**Calculated minimum optical phonon frequency, formation energy, bulk modulus and shear modulus of crystals that contain carbon**

The minimum optical phonon frequency, formation energy, bulk modulus and shear modulus of 11 crystals that contain carbon are listed in the table below. All values were calculated with MACE-MPA-0 in MACE.

| crystal | min. optical phonon at Γ (cm⁻¹) | formation energy (eV/atom) | bulk modulus (GPa) | shear modulus (GPa) |
|---|---|---|---|---|
| V2GeSnC2 (P3m1) | 60.8 | 0.3312 | 104.90 | 26.8 |
| VGaC2 (P6_3mc) | 77.8 | 0.2923 | 168.36 | 61.5 |
| Ta4PtSnC4 (P3m1) | 28.7 | 0.0464 | 123.58 | 10.9 |
| WMoC (Pna2_1) | 85.5 | -0.1102 | 337.59 | 128.0 |
| NaTi2SbC (P4/mmm) | -79.8 | -0.1684 | 84.70 | 41.7 |
| Hf2Ta3NbC6 (Pm) | 101.4 | -0.7953 | 342.16 | 219.2 |
| Hf3Ti2Nb2C7 (Imm2) | 99.9 | -0.8356 | 273.33 | 191.2 |
| Hf2TaNbC4 (C2/m) | 113.7 | -0.8570 | 319.95 | 213.2 |
| HfTiC2 (P4/nmm) | 125.8 | -0.8935 | 245.04 | 189.8 |
| HfTi5C2N2 (C2) | 142.1 | -1.1249 | 203.80 | 102.1 |
| Zr5C2N3 (I4/mmm) | 111.0 | -1.4262 | 256.41 | 163.7 |

The highest formation energy in the table is found for V2GeSnC2 (0.3312 eV/atom), and the lowest formation energy for Zr5C2N3 (-1.4262 eV/atom). Crystals with a higher minimum optical phonon frequency tend to have a lower formation energy. An exception to this tendency is provided by VGaC2 and NaTi2SbC: VGaC2 has the higher minimum optical phonon frequency of the two (77.8 cm⁻¹ against -79.8 cm⁻¹), yet its formation energy (0.2923 eV/atom) is higher than that of NaTi2SbC (-0.1684 eV/atom). In the table, negative phonon frequencies denote imaginary frequencies, which indicate that the structure is not stable in this form.